# Table of Fermi velocity, density of states near the Fermi level and transverse speed of sound for crystals that contain tantalum

Calculated with PBE in VASP 6.6.1, the Fermi velocity, density of states near the Fermi level and transverse speed of sound of 9 crystals that contain tantalum are collected in the table below. The column for mean atomic mass is derived from the formula alone.

| crystal | mean atomic mass (u) | mean Fermi velocity (×10⁵ m/s) | DOS within 0.2 eV of the Fermi level (states/eV per atom) | transverse speed of sound (km/s) |
|---|---|---|---|---|
| HfTaC2 (P4/mmm) | 95.9 | 7.868 | 0.273 | 3.95 |
| TaMo (CsCl type) | 138.4 | 7.514 | 0.631 | 2.40 |
| TaMo2 (Fmmm) | 124.3 | 7.298 | 0.534 | 2.82 |
| TaNbN (P3m1) | 96.0 | 6.170 | 0.398 | 3.21 |
| TaW (Imma) | 182.4 | 5.680 | 0.693 | 2.25 |
| TiTaMo2 (Heusler) | 105.2 | 4.855 | 1.218 | 2.06 |
| TaRu3 (Cu3Au type) | 121.0 | 4.696 | 1.150 | 3.10 |
| TaCoRu2 (P4/mmm) | 110.5 | 3.620 | 1.161 | 3.07 |
| TaRuC2 (P4/mmm) | 76.5 | 2.639 | 0.712 | 3.13 |

The highest transverse speed of sound in the table belongs to HfTaC2 (3.95 km/s), the lowest to TiTaMo2 (2.06 km/s). As a rule, a higher transverse speed of sound goes with a lower mean atomic mass in this table, though not in every case. Compared with TiTaMo2, TaMo2 has the higher transverse speed of sound (2.82 km/s against 2.06 km/s), yet its mean atomic mass, at 124.3 u against 105.2 u, is higher. A similar transverse speed of sound does not imply a similar mean atomic mass: TaRu3 and TaRuC2 have 3.10 km/s and 3.13 km/s, but 121.0 u and 76.5 u. Averaged over the 3 crystals that contain molybdenum, the transverse speed of sound is 2.43 km/s. For the rest it is 3.12 km/s.